Data set: density of states near the Fermi level, surface energy and work function of films that contain hafnium

VASP was used with PBEsol to calculate the density of states near the Fermi level, surface energy and work function of the 10 films that contain hafnium tabulated below.

```
crystal         crystal structure    film  DOS within 0.2 eV of the Fermi level (states/eV per atom)  surface energy (J/m²)  work function (eV)
Hf3C2N(001)                I4/mmm   6.9 Å                                                      0.210                  2.090                3.44
HfTaC2(110)                P4/mmm  11.3 Å                                                      0.312                  1.815                3.52
HfTa2V2C5(010)               Immm   6.6 Å                                                      0.334                  1.564                3.62
HfTi2N3(001)                 Immm  13.7 Å                                                      0.364                  2.938                3.31
HfSi2(100)                   Fddd   5.0 Å                                                      0.442                  2.067                3.72
HfNi(010)                    Cmcm  14.6 Å                                                      0.756                  1.903                3.94
Hf3AlN(110)                  Cmcm   6.3 Å                                                      0.988                  2.416                3.58
Hf2Pd(100)                 I4/mmm   4.9 Å                                                      1.007                  2.293                3.84
HfTi2(11-20)                P-6m2   9.3 Å                                                      1.558                  2.065                4.35
Hf2Ag(001)                 I4/mmm   5.9 Å                                                      2.061                  2.957                3.92
```

As a rule, though not without exception, a higher density of states near the Fermi level is accompanied by a larger work function in this set. HfTi2N3(001) and HfTaC2(110) go against this tendency. The density of states near the Fermi level of HfTi2N3(001) is higher (0.364 states/eV per atom compared with 0.312 states/eV per atom), but its work function, at 3.31 eV, is smaller than the 3.52 eV of HfTaC2(110). Splitting the table, the 3 crystals that contain carbon average 0.285 states/eV per atom in density of states near the Fermi level, and the remainder 1.025 states/eV per atom. Across the set, density of states near the Fermi level ranges from 0.210 states/eV per atom for Hf3C2N(001) to 2.061 states/eV per atom for Hf2Ag(001).